## A comparison of formation energy and density in crystals of four elements

In the following table, 9 crystals of four elements are compared by their formation energy and density. These values come from calculations with LDA in VASP 6.6.1.

| crystal | formation energy (eV/atom) | density (g/cm³) |
|---|---|---|
| Ba2TiVS6 (P-3m1) | -1.6945 | 4.519 |
| MnPdSeO (Cm) | -0.6716 | 7.778 |
| W2MoSiGe5 (C2) | -0.0867 | 10.941 |
| Be5CdTe3S3 (P3m1) | -0.5613 | 4.591 |
| Hf2Nb2C3N (R3m) | -1.1123 | 10.958 |
| Sc2GaInS6 (P-6m2) | -1.2028 | 3.681 |
| Mn3PdIrMo3 (Pm) | 0.0014 | 11.929 |
| Pd4Ge2SnPb (Cc) | -0.4609 | 10.696 |
| NaSc2NbO6 (P4mm) | -3.0842 | 3.998 |

Of the crystals in the table, Mn3PdIrMo3 has the highest formation energy, at 0.0014 eV/atom, and NaSc2NbO6 has the lowest formation energy, at -3.0842 eV/atom. Crystals with a higher formation energy mostly have a higher density as well, although this is a tendency and not a strict rule.

An exception is Be5CdTe3S3: its formation energy is higher than that of Hf2Nb2C3N (-0.5613 eV/atom against -1.1123 eV/atom), yet its density is lower (4.591 g/cm³ against 10.958 g/cm³). Taking only the 3 crystals that contain palladium, the mean formation energy comes out as -0.3770 eV/atom, compared with -1.2903 eV/atom for the remaining ones.